**Results for films that contain iron: net spin moment per atom and work function**

All values below come from PBE calculations in Quantum ESPRESSO and give the net spin moment per atom and work function of 6 films that contain iron.

| crystal | crystal structure | film | net moment per atom (μB) | work function (eV) |
|---|---|---|---|---|
| Fe2O3(0001) | R-3c | 8.9 Å | 1.20 | 3.749 |
| Hf2FeCoSi2(110) | – | 8 Å, Fe at the surface | 0.16 | 3.802 |
| YFeAsS(100) | P4/nmm | 8.9 Å | 0.52 | 4.486 |
| FeNi6(100) | C2/m | 8.2 Å | 0.99 | 4.723 |
| Fe3Co2Pt(110) | P4/mmm | 3.9 Å | 2.16 | 4.806 |
| FeCo(110) | CsCl type | 10.0 Å | 2.26 | 4.827 |

As a rule, where the net spin moment per atom is larger, the work function is larger too. Exceptions exist, among them Fe2O3(0001) and YFeAsS(100). The net spin moment per atom of Fe2O3(0001) is larger (1.20 μB versus 0.52 μB), while its work function is smaller (3.749 eV versus 4.486 eV). Of all entries, Hf2FeCoSi2(110) shows the smallest net spin moment per atom, 0.16 μB, and FeCo(110) the largest net spin moment per atom, 2.26 μB.